### Calculated change in volume per atom and distance to the site's neighbours of lead-doped crystals

We report the change in volume per atom and distance to the site's neighbours of 18 lead-doped crystals, calculated at the PBE+D3(BJ) level with GPAW.

```
crystal,crystal structure,defect,change in volume (%),mean distance to neighbours (Å)
TiSnF8,Cmmm,"Pb-doped, cell of 40 atoms",4.248,2.08
GaInS2,R3m,"Pb-doped, cell of 28 atoms",3.300,3.00
AlGa5As6,P3m1,"Pb-doped, cell of 36 atoms",2.575,2.73
GaInSe2,P-3m1,"Pb-doped, cell of 32 atoms",1.076,2.78
Ga3InTeSe3,P3m1,"Pb-doped, cell of 32 atoms",1.034,2.88
GaInTe2,P-6m2,"Pb-doped, cell of 32 atoms",0.777,2.97
BiSb3Te4S2,Cm,"Pb-doped, cell of 30 atoms",0.600,2.94
GaSbTeSe2,R3m,"Pb-doped, cell of 35 atoms",0.498,3.02
InSe,P-6m2,"Pb-doped, +1.5% biaxial strain in the (0001) plane, cell of 32 atoms",0.363,2.86
Ga4Te3S,P3m1,"Pb-doped, −2% biaxial strain in the (0001) plane, cell of 32 atoms",0.317,2.84
BiSb3Te4Se2,Cm,"Pb-doped, cell of 30 atoms",0.222,3.15
GaIn3Se2S2,P3m1,"Pb-doped, −3% biaxial strain in the (0001) plane, cell of 32 atoms",0.014,3.03
BiSBr,Pnma,"Pb-doped, cell of 24 atoms",-0.382,2.90
VBiSe4,P-6m2,"Pb-doped, cell of 24 atoms",-0.442,2.91
BiSCl,Pnma,"Pb-doped, cell of 24 atoms",-0.709,2.86
Al4SeS3,P3m1,"Pb-doped, cell of 32 atoms",-0.882,2.92
BiSbS3,Cm,"Pb-doped, cell of 30 atoms",-1.183,2.75
VBiS4,P-6m2,"Pb-doped, cell of 24 atoms",-4.128,2.69
```

Across the set, change in volume per atom spans −4.128 % (Pb-doped VBiS4) to 4.248 % (Pb-doped TiSnF8). We see no systematic dependence of distance to the site's neighbours on change in volume per atom here. On average, change in volume per atom is −0.860 % for the 7 crystals that contain bismuth and 1.211 % for the rest.